Point defects in crystals that contain silicon: outward shift of the neighbours, density of states near the Fermi level and maximum shift of a host atom

For 16 point defects in crystals that contain silicon, the outward shift of the neighbours, density of states near the Fermi level and maximum shift of a host atom were calculated with PBE in the unnamed code and collected in the table below.

| crystal | crystal structure | defect | mean outward shift of neighbours (Å) | DOS within 0.4 eV of the Fermi level (states/eV per atom) | max. shift of a host atom (Å) |
|---|---|---|---|---|---|
| LuRu2Si2 | I4/mmm | Lu-on-Ru antisite, cell of 25 atoms | 0.2 | 0.52 | 0.245 |
| Si5GeC4 | Imm2 | Si vacancy (next to 2 C), cell of 29 atoms | 0.2 | 0.15 | 0.406 |
| NiPdSi2 | Pmc2_1 | Pd-on-Ni antisite, cell of 32 atoms | 0.1 | 0.28 | 0.112 |
| CoNi4Si10 | Immm | Si vacancy (next to 4 Ni), cell of 29 atoms | 0.0 | 0.25 | 0.061 |
| CoNiSi4 | Imma | Si vacancy (next to 1 Co and 3 Ni), cell of 23 atoms | 0.0 | 0.33 | 0.069 |
| Pt3IrSi4 | Pm | Si-on-Pt antisite (site 3 of 3), cell of 32 atoms | 0.0 | 0.26 | 0.099 |
| ZrTiSi2 | Pmn2_1 | Si vacancy (next to 2 Si, 3 Ti and 4 Zr), cell of 31 atoms | 0.0 | 0.52 | 0.103 |
| NiPtIr2Si4 | Pm | Ir-on-Pt antisite, cell of 32 atoms | 0.0 | 0.24 | 0.064 |
| ZrTi3Si4 | Pm | Si vacancy (site 2 of 4), cell of 31 atoms | 0.0 | 0.55 | 0.143 |
| LuTiSi | P4/nmm | Ti vacancy, cell of 23 atoms | 0.0 | 1.07 | 0.127 |
| NiPtSiGe | Pm | Ni-on-Ge antisite (8-fold site), cell of 32 atoms | 0.0 | 0.38 | 0.287 |
| NbReSi | P-62m | Si vacancy (9-fold site), cell of 26 atoms | −0.1 | 0.46 | 0.107 |
| TiNbSiGe | Cm | Ge vacancy, cell of 31 atoms | −0.1 | 0.59 | 0.225 |
| Co2NiSi6 | I4/mmm | Si vacancy (next to 4 Co), cell of 44 atoms | −0.1 | 0.28 | 0.117 |
| Si3Ge3Sn2 | Pm | Ge-on-Sn antisite (site 1 of 2), cell of 32 atoms | −0.1 | 0.09 | 0.142 |
| Si4Ge3Sn | P3m1 | Sn vacancy, cell of 31 atoms | −0.5 | 0.22 | 0.612 |

The highest density of states near the Fermi level in the table belonged to the Ti vacancy in LuTiSi (1.07 states/eV per atom), the lowest to the Ge-on-Sn antisite in Si3Ge3Sn2 (0.09 states/eV per atom). Across these crystals, the density of states near the Fermi level and the outward shift of the neighbours varied without any clear relation to each other. Averaged over the 4 crystals that contain titanium, the density of states near the Fermi level was 0.68 states/eV per atom. For the remaining crystals the mean was 0.29 states/eV per atom.